Comparing Debye temperature, volume per atom and elastic constant C13 in crystals of three elements

Each row is one of 9 crystals of three elements, with its Debye temperature, volume per atom and elastic constant C13 as calculated with rigid-ion Morse in LAMMPS.

```json
[
  {"crystal": "Mg3Co5O8 (P3m1)", "elastic Debye temperature (K)": 401.33, "volume per atom (Å³)": 12.0, "C13 (GPa)": 98},
  {"crystal": "BaLi2O2 (I4_1/amd)", "elastic Debye temperature (K)": 301.67, "volume per atom (Å³)": 16.3, "C13 (GPa)": 35},
  {"crystal": "Cr3FeO6 (R3)", "elastic Debye temperature (K)": 727.37, "volume per atom (Å³)": 9.7, "C13 (GPa)": 164},
  {"crystal": "Zr4GeO10 (R-3m)", "elastic Debye temperature (K)": 709.63, "volume per atom (Å³)": 10.6, "C13 (GPa)": 235},
  {"crystal": "Mg5Zn2O7 (R-3m)", "elastic Debye temperature (K)": 745.00, "volume per atom (Å³)": 9.4, "C13 (GPa)": 101},
  {"crystal": "ZnSiO3 (R32)", "elastic Debye temperature (K)": 603.88, "volume per atom (Å³)": 9.0, "C13 (GPa)": 110},
  {"crystal": "CaZn5O6 (R3)", "elastic Debye temperature (K)": 370.38, "volume per atom (Å³)": 12.4, "C13 (GPa)": 103},
  {"crystal": "Ba2ZrO4 (I4/mmm)", "elastic Debye temperature (K)": 390.50, "volume per atom (Å³)": 17.0, "C13 (GPa)": 46},
  {"crystal": "Sr3TiO5 (I4/mcm)", "elastic Debye temperature (K)": 367.78, "volume per atom (Å³)": 15.7, "C13 (GPa)": 47}
]
```

Most of the time, the crystal with the higher elastic constant C13 is the one with the smaller volume per atom. Take Zr4GeO10 and Mg5Zn2O7, though. The elastic constant C13 of Zr4GeO10 is higher, 235 GPa to 101 GPa, but its volume per atom, at 10.6 Å³, is larger than the 9.4 Å³ of Mg5Zn2O7.